We compute the maximum atomic spin moment and gap between filled and empty levels of 8 point defects in crystals that contain oxygen with HSE06, using the unnamed plane-wave code, and collect the results in the table below. The crystal structures come from a prior relaxation with r2SCAN.

```
crystal    crystal structure                             defect  max. spin moment of an atom (μB)  gap between filled and empty levels (eV)
ThO2                fluorite          H-doped, cell of 24 atoms                               0.0                                      0.00
Sr3V2O8                 R-3m         Sc-doped, cell of 52 atoms                               0.1                                      0.00
Mg2SiSnO6                 R3         Ga-doped, cell of 40 atoms                               0.2                                      0.00
Si3SnO8                 Immm         Bi-doped, cell of 48 atoms                               0.2                                      0.95
PbTiO3                  P4mm          P-doped, cell of 40 atoms                               0.2                                      0.35
BaY2O4                spinel       Ba vacancy, cell of 27 atoms                               0.5                                      1.41
SrBiClO2                Cmcm                           16.7% Se                               0.6                                      1.09
Mg6NiO8                Fm-3m  Mg interstitial, cell of 31 atoms                               0.9                                      2.04
```

The gap between filled and empty levels and the maximum atomic spin moment follow a common trend: where the gap between filled and empty levels is larger, the maximum atomic spin moment is usually larger too. The trend does not hold for the Ba vacancy in BaY2O4 and SrBiClO2 with 16.7% Se. Although the gap between filled and empty levels of the Ba vacancy in BaY2O4 is larger (1.41 eV against 1.09 eV), its maximum atomic spin moment is smaller (0.5 μB against 0.6 μB).